# Calculated band gap on the k-point mesh and net spin moment per atom for crystals that contain boron

We calculate the band gap on the k-point mesh and net spin moment per atom of 13 crystals that contain boron with PBE+U in VASP and collect the values in the table below. A gap below 0.1 eV counts as zero.

```
crystal	structure	gap on the k-point mesh (eV)	net moment per atom (μB)
EuPd4B4	P4_2/n	0.0	0.79
EuRh4B	P6/mmm	0.0	1.10
BaMn2B2O7	P1	0.7	0.67
BaMn2B2O6	I4/mcm	1.3	0.00
MgMnB3O7	Cmme	0.6	0.33
Eu5Ga2B8	P4/mbm	0.0	2.43
SrCoB3O7	Cmme	1.2	0.00
Gd2Rh5B4	Fmmm	0.0	1.33
Mn2Ag2B2O7	P-31c	0.0	0.61
MnNi3B2O8	Pmc2_1	0.2	0.64
Ni2BO3F	Pnma	3.4	0.00
LaV3B4O12	R32	1.8	0.10
LuCr3B4O12	R32	3.1	0.45
```

The band gap on the k-point mesh and the net spin moment per atom largely move in opposite directions. LuCr3B4O12 and SrCoB3O7 go against this tendency: LuCr3B4O12 has the larger band gap on the k-point mesh (3.1 eV against 1.2 eV), yet its net spin moment per atom is larger (0.45 μB against 0.00 μB). We split the table: the 9 crystals that contain oxygen average 0.31 μB in net spin moment per atom, the others 1.41 μB.